# Crystals that contain iodine: minimum optical phonon frequency, birefringence and maximum zone-centre phonon frequency without LO shift

Here are 8 crystals that contain iodine. The columns show minimum optical phonon frequency, birefringence and maximum zone-centre phonon frequency without LO shift. These are calculated values. The method is PBE, and the program is VASP.

| crystal | structure | min. optical phonon at Γ (cm⁻¹) | birefringence, extraordinary less ordinary index | max. phonon at Γ, no LO shift (cm⁻¹) |
|---|---|---|---|---|
| CsRb3I2Br2 | I4/mmm | 25.78 | −0.0062 | 86 |
| CsLiI2 | P-3m1 | −57.85 | 0.0486 | 204 |
| CsKI2 | P-3m1 | 42.62 | 0.0180 | 105 |
| RbPbI3 | cubic perovskite | −29.94 | 0.0000 | 63 |
| KIO4 | I4_1/a | 60.53 | 0.0345 | 809 |
| Na3IO | Pm-3m | 95.36 | 0.0000 | 293 |
| LiI | NiAs type | 53.36 | −0.0024 | 327 |
| Ca3PI3 | Pm-3m | 27.11 | 0.0000 | 186 |

Among these crystals, Na3IO has the highest minimum optical phonon frequency. CsLiI2 has the lowest one. A higher minimum optical phonon frequency mostly goes with a higher maximum zone-centre phonon frequency without LO shift. The link is not strict. CsRb3I2Br2 and CsLiI2 break this trend. CsRb3I2Br2 has the higher minimum optical phonon frequency of the two, 25.78 cm⁻¹ against −57.85 cm⁻¹. Yet its maximum zone-centre phonon frequency without LO shift is lower: 86 cm⁻¹ against 204 cm⁻¹. This table has a convention worth knowing. Imaginary frequencies appear as negative values. When one shows up, the structure is not stable in this form.